**Calculated volume per atom and density of elemental crystals**

In the following table I have gathered the volume per atom and density of 8 elemental crystals, which were obtained from PBE calculations carried out in VASP 6.6.1.

| crystal | structure | volume per atom (Å³) | density (g/cm³) |
|---|---|---|---|
| Sn | P2 | 28.5 | 6.9 |
| C | P6_122 | 6.2 | 3.2 |
| Ba | Cmcm | 64.9 | 3.5 |
| Se | I4/mmm | 32.4 | 4.0 |
| Cu | R-3m | 12.0 | 8.8 |
| Mn | P4/nmm | 10.7 | 8.5 |
| Be | Cmmm | 9.8 | 1.5 |
| Sb | P4_332 | 33.4 | 6.1 |

Knowing the density of a crystal in this table does not give a clear indication of its volume per atom. Density can be calculated by dividing the mean atomic mass by the volume per atom. If the mass is given in u and the volume in Å³, a factor of 1.6605 converts the quotient to g/cm³. The density ranges from 1.5 g/cm³ for Be, which has the lowest density, up to 8.8 g/cm³ for Cu, which has the highest density. With PBE, the volumes generally come out slightly larger than measured, and the densities correspondingly slightly lower.